In this table you will find 8 crystals that contain thallium. I computed their shear modulus and elastic constant C13 with PBEsol, running VASP 6.6.1.

| crystal | structure | shear modulus (GPa) | C13 (GPa) |
|---|---|---|---|
| RbTlTe2 | P6_3/mmc | 5 | 17.22 |
| InTlS2 | I4/mcm | 15 | 17.53 |
| GaTlTe2 | I4/mcm | 17 | 17.84 |
| TlCu4S3 | P4/mmm | 18 | 53.70 |
| GaTlSb2 | P-4m2 | 20 | 33.24 |
| NaIn2TlC2 | P-6m2 | 20 | 17.88 |
| GaTlCu2S4 | I-42m | 28 | 64.72 |
| TaNbTl2O6 | P4/mmm | 105 | 105.82 |

Broadly, I see elastic constant C13 and shear modulus rising and falling together here, in the sense that a higher elastic constant C13 tends to come with a higher shear modulus. Compare TlCu4S3 and NaIn2TlC2. The elastic constant C13 is 53.70 GPa for TlCu4S3 and 17.88 GPa for NaIn2TlC2, the shear modulus 18 GPa and 20 GPa. Here the crystal with the higher elastic constant C13 has the lower shear modulus, contrary to the trend. Of the crystals in the table, TaNbTl2O6 has the highest shear modulus (105 GPa) and RbTlTe2 the lowest (5 GPa).